The table below lists the longitudinal speed of sound and elastic constant C11 of 16 crystals of space group P4/nmm, calculated with PBEsol in the unnamed plane-wave code. The mean atomic mass is not a calculated result. It follows directly from the formula.

```
crystal  longitudinal speed of sound (km/s)  mean atomic mass (u)  C11 (GPa)
TiNbN2                                 8.86                 42.20        553
ZrNbN2                                 7.89                 53.04        524
HfNbN                                  5.71                 95.13        341
TaSN                                   5.70                 75.67        312
Ta2Ni3                                 5.11                107.60        298
TaSeN                                  5.07                 91.31        275
ZrSiS                                  7.28                 50.46        265
NiPtGe                                 4.44                108.80        258
WSiAs                                  5.35                 95.62        242
KLaHfO4                                4.88                 60.07        179
ZrTiAg                                 4.89                 82.32        148
YMnGa                                  4.64                 71.19        130
NaMgP                                  5.84                 26.09         87
NaMgAs                                 4.59                 40.74         78
NaMgSb                                 3.81                 56.35         65
NaMgBi                                 2.97                 85.42         59
```

The highest longitudinal speed of sound in the table belongs to TiNbN2 (8.86 km/s), the lowest to NaMgBi (2.97 km/s). As a general tendency, a higher longitudinal speed of sound goes with a higher elastic constant C11 in this table. Against the tendency, NaMgP shows a higher longitudinal speed of sound than TaSeN (5.84 km/s vs. 5.07 km/s), while its elastic constant C11 is lower (87 GPa vs. 275 GPa). Mean longitudinal speed of sound: 7.49 km/s for the 3 crystals that contain niobium, 4.97 km/s for all others. Each step in NaMgP 5.84 km/s, NaMgAs 4.59 km/s, NaMgSb 3.81 km/s, NaMgBi 2.97 km/s swaps one element for a heavier member of the same group, and each step lowers the longitudinal speed of sound.